Exercise: volume per atom and density for a set of crystals of space group P4mm

Consider the following 8 crystals of space group P4mm. Their volume per atom and density were calculated using VASP at the PBE level, and the results are given in the table. The mean atomic mass is not a result of the calculations. It follows directly from the chemical formula.

```
crystal   mean atomic mass (u)  volume per atom (Å³)  density (g/cm³)
Lu2SiBr2                   108                 43.12             4.14
SiTeS                       63                 26.13             3.98
Al3Bi2O                     86                 25.09             5.68
Al6W                        49                 21.95             3.74
Al4B3Sb                     33                 17.39             3.13
Cd2SnO3                     65                 15.15             7.15
AlB2P3                      24                 14.71             2.66
Si3N2                       22                 12.08             3.09
```

As a general tendency, where the volume per atom is larger, the mean atomic mass is higher too. This does not hold for every pair. Although the volume per atom of Al6W (21.95 Å³) is larger than that of Cd2SnO3 (15.15 Å³), the mean atomic mass of Al6W is lower: 49 u against 65 u. The largest volume per atom in the table belongs to Lu2SiBr2, at 43.12 Å³, and the smallest to Si3N2, at 12.08 Å³.